So what's in the table: 13 point defects in crystals that contain silicon, with maximum atomic spin moment and gap between filled and empty levels for each, worked out using PBE0@PBE in GPAW 26.7.0. The structures themselves were relaxed beforehand with PBEsol.

| crystal | crystal structure | defect | max. spin moment of an atom (μB) | gap between filled and empty levels (eV) |
|---|---|---|---|---|
| MgSiAs2 | I-42d | Si-on-As antisite, cell of 32 atoms | 0.175 | 1.218 |
| SrSi6N8 | Imm2 | O-doped, cell of 30 atoms | 0.122 | 1.698 |
| Tl2SiF6 | Fm-3m | Pb-doped, cell of 36 atoms | 0.213 | 1.750 |
| Hf3Si3N8 | R3 | N vacancy (next to 1 Si), cell of 27 atoms | 0.195 | 1.788 |
| SiGe2SnO8 | C2 | Sb-doped, cell of 24 atoms | 0.183 | 1.991 |
| Si2N2O | Cmc2_1 | Sb-doped, cell of 30 atoms | 0.193 | 2.332 |
| Si3N4 | P6_3/m | 6.25% C | 0.227 | 2.381 |
| SiGe5N8 | Pm | C-doped, cell of 28 atoms | 0.241 | 2.429 |
| Si3SnO8 | Cmmm | As-doped, cell of 48 atoms | 0.363 | 2.725 |
| Si3Ge3N8 | C2 | C-doped, cell of 28 atoms | 0.225 | 2.950 |
| Si5GeN8 | I-4 | 6.25% C | 0.228 | 2.976 |
| ZnSiO3 | Imm2 | N-doped, cell of 30 atoms | 0.260 | 3.184 |
| SiGeO4 | C2 | N-doped, cell of 36 atoms | 0.286 | 3.621 |

In most cases, a crystal with a larger maximum atomic spin moment also has a larger gap between filled and empty levels. One exception is Pb-doped Tl2SiF6 against Sb-doped SiGe2SnO8: Pb-doped Tl2SiF6 has the larger maximum atomic spin moment (0.213 μB versus 0.183 μB), but its gap between filled and empty levels is smaller, 1.750 eV versus 1.991 eV. The range of maximum atomic spin moment runs from 0.122 μB for O-doped SrSi6N8 up to 0.363 μB for As-doped Si3SnO8.